# Crystals that contain oxygen and their band gaps

Listed here are 11 crystals that contain oxygen with their band gaps. The values come from calculations with WC, run in FLEUR. All structures were first relaxed with PBEsol. Only the formula is needed for the mean atomic mass, which is therefore not a result of the calculations.

| crystal | structure | band gap (eV) | mean atomic mass (u) |
|---|---|---|---|
| MgTiO3 | R-3 | 3.618 | 24.0 |
| Li2O | rutile | 3.512 | 10.0 |
| HfSi3O8 | C2/m | 3.376 | 32.6 |
| BaTi2PbO6 | Fm-3m | 1.846 | 53.6 |
| Sr2ZrTiO6 | P4/mmm | 1.831 | 41.0 |
| MgCdGeSnO6 | R3 | 1.592 | 42.4 |
| WO3 | ReO3 type | 0.593 | 58.0 |
| HfWO4 | Pc | 0.000 | 71.1 |
| CsOs2O6 | Fd-3m | 0.000 | 67.7 |
| CrPtO2 | C2/m | 0.000 | 69.8 |
| Sr2NbRuO6 | C2/m | 0.000 | 46.5 |

A larger band gap goes, on the whole, with a lower mean atomic mass. BaTi2PbO6 runs against this tendency: its band gap of 1.846 eV is larger than that of MgCdGeSnO6 (1.592 eV), yet its mean atomic mass, 53.6 u, is higher than the 42.4 u of MgCdGeSnO6.

Whether each of these crystals can actually be made is not shown by such calculations. Some of them exist only on paper.